The values in the following table are the elastic constant C13 and Debye temperature of 8 crystals of space group I-4m2 that contain phosphorus. I obtained them from PET-MAD-S 1.6 calculations carried out in UPET. Some of these crystals exist only on paper, and calculations like these do not show whether all of them can be made.

\begin{tabular}{lrr}
\hline
crystal & C13 (GPa) & elastic Debye temperature (K) \\
\hline
AlIn2Sb2P & 40.9 & 238.06 \\
Ga5As4P & 46.0 & 337.80 \\
In5As4P & 46.8 & 235.65 \\
GaIn2As2P & 47.3 & 275.57 \\
AlIn2SbP2 & 47.6 & 278.58 \\
Al5As4P & 51.4 & 405.52 \\
Ga2InP3 & 54.5 & 369.53 \\
AlB2P3 & 73.8 & 799.47 \\
\hline
\end{tabular}

I see a general tendency for the Debye temperature to be higher in crystals whose elastic constant C13 is higher. Compare GaIn2As2P and Ga5As4P. Although the elastic constant C13 of GaIn2As2P (47.3 GPa) is higher than that of Ga5As4P (46.0 GPa), the Debye temperature of GaIn2As2P (275.57 K) is lower than that of Ga5As4P (337.80 K). In the series Al5As4P 405.52 K, Ga5As4P 337.80 K, In5As4P 235.65 K a single element is replaced by the next one down its group each time, and each replacement lowers the Debye temperature.